For 12 crystals that contain oxygen, the density of states near the Fermi level and formation energy were calculated with BLYP using SIESTA 5.4.2, and the results are collected in the table below.

| crystal | structure | DOS within 0.2 eV of the Fermi level (states/eV per atom) | formation energy (eV/atom) |
|---|---|---|---|
| Ba3MgO | Pm-3m | 0.94 | -1.16 |
| HfHClO | Pmm2 | 0.63 | -1.22 |
| CoAgO2 | P4/mmm | 1.23 | -0.35 |
| Ca3MgO | Pm-3m | 0.62 | -1.29 |
| Ca2LaNbO6 | P4/mmm | 0.18 | -2.77 |
| HfWO4 | P4/mmm | 0.87 | -2.57 |
| Sr2HfNbO6 | P4/mmm | 0.29 | -3.32 |
| Mn3CrO6 | R3 | 0.48 | -1.93 |
| IrO2 | rutile | 0.54 | -0.98 |
| TiHClO | Pmm2 | 0.31 | -1.40 |
| ZrHClO | Pmm2 | 0.68 | -1.39 |
| Ca2NbSbO6 | P4/mmm | 0.15 | -2.36 |

On the whole, the formation energy is higher where the density of states near the Fermi level is higher. Compare HfWO4 with IrO2: HfWO4 has the higher density of states near the Fermi level (0.87 states/eV per atom against 0.54 states/eV per atom) but the lower formation energy (-2.57 eV/atom against -0.98 eV/atom).